# Calculated elastic constant C11 and formation energy of crystals of three elements

For 9 crystals of three elements, the elastic constant C11 and formation energy were calculated with PBE in GPAW 26.7.0 and are given below. The column for mean atomic mass is derived from the formula alone.

\begin{tabular}{lrrrr}
\hline
crystal & structure & C11 (GPa) & mean atomic mass (u) & formation energy (eV/atom) \\
\hline
Mg3ZnSe4 & Pm-3m & 114.65 & 56.8 & -1.024 \\
ZnCd2Te3 & I-4m2 & 63.37 & 112.2 & -0.455 \\
NaBeAs & P6\_3/mmc & 151.66 & 35.6 & -0.397 \\
CdPb2Te3 & P-3m1 & 59.55 & 151.6 & -0.355 \\
MoSiGe & I4mm & 337.73 & 65.6 & -0.295 \\
RbKAu2 & Heusler & 23.11 & 129.6 & -0.285 \\
ZrCdCu2 & Heusler & 154.17 & 82.7 & -0.179 \\
MgCd2Ag & Heusler & 50.79 & 89.2 & -0.078 \\
PdMoSi & half-Heusler & 148.37 & 76.8 & 0.276 \\
\hline
\end{tabular}

Of all entries, the elastic constant C11 is highest for MoSiGe, at 337.73 GPa, and lowest for RbKAu2, at 23.11 GPa. A higher elastic constant C11 mostly goes with a lower mean atomic mass. ZrCdCu2 and Mg3ZnSe4 do not follow this: ZrCdCu2 has the higher elastic constant C11 (154.17 GPa against 114.65 GPa), but its mean atomic mass is higher (82.7 u against 56.8 u).